Computed mean nearest-neighbour distance, Fermi velocity and bulk modulus of selected crystals of the Cu3Au type that contain lanthanum

The table lists the mean nearest-neighbour distance, Fermi velocity and bulk modulus of 6 crystals of the Cu3Au type that contain lanthanum. All values were calculated with r2SCAN in VASP 6.6.1.

| crystal | mean nearest-neighbour distance (Å) | mean Fermi velocity (×10⁵ m/s) | bulk modulus (GPa) |
|---|---|---|---|
| Ac3La | 3.9630 | 3.08 | 22 |
| La3Mg | 3.6322 | 3.77 | 30 |
| La3In | 3.5899 | 2.91 | 40 |
| La3Al | 3.5272 | 3.17 | 39 |
| LaGa3 | 3.1454 | 6.37 | 62 |
| LaPd3 | 2.9719 | 7.80 | 120 |

Where the bulk modulus is higher, the mean nearest-neighbour distance is mostly smaller. La3In and La3Al go against this tendency. La3In has the higher bulk modulus, 40 GPa against 39 GPa. Yet its mean nearest-neighbour distance is larger, 3.5899 Å against 3.5272 Å. The largest mean nearest-neighbour distance in the table belongs to Ac3La, with 3.9630 Å. The smallest belongs to LaPd3, with 2.9719 Å.